Below you will find 7 crystals of space group P3m1 that contain tellurium, together with their band gaps. These numbers were calculated using GPAW and r2SCAN. Note for beginners: the structures were not relaxed with the same method. That step was done beforehand with PBEsol. Unlike the other columns, the mean atomic mass is simply worked out from the formula of each crystal.

| crystal | mean atomic mass (u) | band gap (eV) |
|---|---|---|
| Cd4Te2SeS | 101.98 | 0.601 |
| CdHg7Te2S6 | 122.76 | 0.000 |
| Zn3TeSeS | 72.46 | 0.912 |
| CuSbTe2 | 110.13 | 0.000 |
| ZnBeTeSe | 70.24 | 1.743 |
| AgInTe2 | 119.47 | 0.000 |
| Zn7CdTe2S6 | 63.60 | 0.620 |

If we pick out the 3 crystals that contain zinc, their average band gap is 1.092 eV. For the others, it is 0.150 eV. There is a tendency here: the higher the mean atomic mass, the smaller the band gap. It does not hold for every pair. Compare Zn3TeSeS with Zn7CdTe2S6. Although Zn3TeSeS has the higher mean atomic mass of the two (72.46 u and 63.60 u), its band gap of 0.912 eV is larger than the 0.620 eV of Zn7CdTe2S6.